## Crystals of two elements: maximum zone-centre phonon frequency without LO shift and volume per atom

This table covers 12 crystals of two elements. It shows maximum zone-centre phonon frequency without LO shift and volume per atom. Each value is a PET-MAD-S 1.6+D3(BJ) result from UPET.

| crystal | max. phonon at Γ, no LO shift (cm⁻¹) | volume per atom (Å³) |
|---|---|---|
| MgC2 (C2/m) | 1916 | 12.04 |
| CO2 (P6_222) | 1299 | 8.00 |
| SnS2 (P4_2/nmc) | 382 | 25.62 |
| NbP (I4_1md) | 372 | 15.70 |
| MoSe2 (P6_3/mmc) | 355 | 20.73 |
| WSe2 (P6_3/mmc) | 313 | 20.82 |
| CuCl (P4/nmm) | 258 | 18.60 |
| ZrSe2 (CdI2 type) | 251 | 25.38 |
| RuSb2 (Pnnm) | 243 | 21.19 |
| InTe (P-6m2) | 208 | 35.23 |
| HgTe (wurtzite) | 144 | 34.93 |
| RbI (CsCl type) | 69 | 41.89 |

Maximum zone-centre phonon frequency without LO shift and volume per atom tend to move in opposite directions. Where the maximum zone-centre phonon frequency without LO shift is higher, the volume per atom is mostly smaller. Take SnS2 and CuCl. SnS2 has the higher maximum zone-centre phonon frequency without LO shift, 382 cm⁻¹ against 258 cm⁻¹. But its volume per atom is larger, 25.62 Å³ against 18.60 Å³. Volume per atom spans from 8.00 Å³ for CO2 to 41.89 Å³ for RbI. So RbI has the largest volume per atom and CO2 the smallest volume per atom.